Below are the calculated substitution energy, distance to the site's neighbours and change in volume per atom of 10 point defects in crystals that contain selenium. All values come from r2SCAN+D3(BJ) calculations in VASP.

| crystal | crystal structure | defect | substitution energy (eV) | mean distance to neighbours (Å) | change in volume (%) |
|---|---|---|---|---|---|
| GeSnSe4 | P2/m | P-doped, cell of 24 atoms | 1.80 | 2.49 | -3.1 |
| HfTaSnSe6 | P3m1 | Al-doped, cell of 36 atoms | -0.96 | 2.56 | -1.8 |
| HfTiTe2Se2 | Pm | Cl-doped, cell of 24 atoms | -1.39 | 2.64 | -1.0 |
| Ta2Se3S | P3m1 | As-doped, cell of 24 atoms | 1.72 | 2.58 | -0.8 |
| MoSeS | P-6m2 | As-doped, cell of 36 atoms | 1.65 | 2.52 | -0.5 |
| BiSe | P-3m1 | S-doped, cell of 36 atoms | 0.01 | 2.76 | -0.4 |
| GaSe | P-6m2 | Si-doped, cell of 32 atoms | 2.05 | 2.37 | -0.4 |
| TaSe2 | R3m | Bi-doped, cell of 24 atoms | 1.87 | 2.96 | 0.9 |
| Sb2Te2Se | P-1 | Br-doped, cell of 30 atoms | 0.03 | 3.18 | 1.4 |
| Bi3Se4 | R-3m | I-doped, cell of 28 atoms | 0.95 | 3.27 | 2.1 |

- The largest change in volume per atom belongs to I-doped Bi3Se4 (2.1 %). The smallest belongs to P-doped GeSnSe4 (-3.1 %).
- Crystals with a larger change in volume per atom mostly have a larger distance to the site's neighbours as well.
- Si-doped GaSe does not follow this tendency: its change in volume per atom is larger than that of Cl-doped HfTiTe2Se2 (-0.4 % compared with -1.0 %), yet its distance to the site's neighbours is smaller (2.37 Å compared with 2.64 Å).

Only neutral defects are considered, and their energies assume exchange of atoms with the pure elements.